# Crystals of space group I4/mmm: calculated elastic constant C11, mean nearest-neighbour distance and elastic constant C33

We calculated the elastic constant C11, mean nearest-neighbour distance and elastic constant C33 of 7 crystals of space group I4/mmm with PBEsol, using the unnamed plane-wave code, and collect the results in the table below. Unlike the other columns, the mean atomic mass does not result from the calculations and is obtained from the formula alone.

```
crystal   C11 (GPa)  mean nearest-neighbour distance (Å)  C33 (GPa)  mean atomic mass (u)
LiPt8           406                                2.688     346.71                174.18
K5Sr2Sb3         33                                3.508      26.44                 73.60
LaMg2Zn2         43                                2.763      76.59                 63.66
Zr4P4C          151                                2.439      99.90                 55.64
YSc2InP4        200                                2.700     181.93                 52.19
Sr2AlO4         204                                2.075     217.44                 38.03
Mg               31                                3.086      48.70                 24.30
```

The elastic constant C11 and the elastic constant C33 are positively correlated: where the elastic constant C11 is higher, the elastic constant C33 is usually higher too. Comparing K5Sr2Sb3 and Mg shows a deviation from this behaviour, since K5Sr2Sb3 combines a higher elastic constant C11 (33 GPa against 31 GPa) with an elastic constant C33 that is lower (26.44 GPa against 48.70 GPa).